Minimum optical phonon frequency, density, maximum zone-centre phonon frequency without LO shift and mean nearest-neighbour distance of crystals that contain fluorine

The table gives the minimum optical phonon frequency, density, maximum zone-centre phonon frequency without LO shift and mean nearest-neighbour distance calculated for 8 crystals that contain fluorine. The calculations were performed with SevenNet at the SevenNet-l3i5 level.

```
crystal                    min. optical phonon at Γ (cm⁻¹)  density (g/cm³)  max. phonon at Γ, no LO shift (cm⁻¹)  mean nearest-neighbour distance (Å)
CdSiH3F3 (Pmmm)                                    -643.59            2.861                                  1090                               1.7319
ZrCdF6 (R-3m)                                      -142.97            6.534                                   594                               2.2509
CsSnF3 (cubic perovskite)                          -142.42            4.672                                   125                               2.5917
LiSbF6 (R-3)                                       -107.95            3.107                                   634                               1.9550
ZnCuF4 (Cmmm)                                      -104.81            4.772                                   462                               1.9732
Tl3BiF6 (Fm-3m)                                     -96.40            6.627                                   409                               2.5404
RbKHg2F6 (P4/mmm)                                   -72.15            5.442                                   362                               2.4864
Cd2ClOF (Cmme)                                      -29.34            4.073                                   528                               2.3142
```

In most cases, the mean nearest-neighbour distance is smaller where the maximum zone-centre phonon frequency without LO shift is higher. An exception is found for ZrCdF6 and ZnCuF4. The maximum zone-centre phonon frequency without LO shift of ZrCdF6 is higher (594 cm⁻¹ against 462 cm⁻¹), yet its mean nearest-neighbour distance is larger (2.2509 Å against 1.9732 Å). The 3 crystals that contain cadmium have a mean maximum zone-centre phonon frequency without LO shift of 737 cm⁻¹, compared with 398 cm⁻¹ for the others. The phonon frequencies are given in the table, with imaginary frequencies shown as negative values. The appearance of an imaginary frequency indicates that the structure is not stable in this form.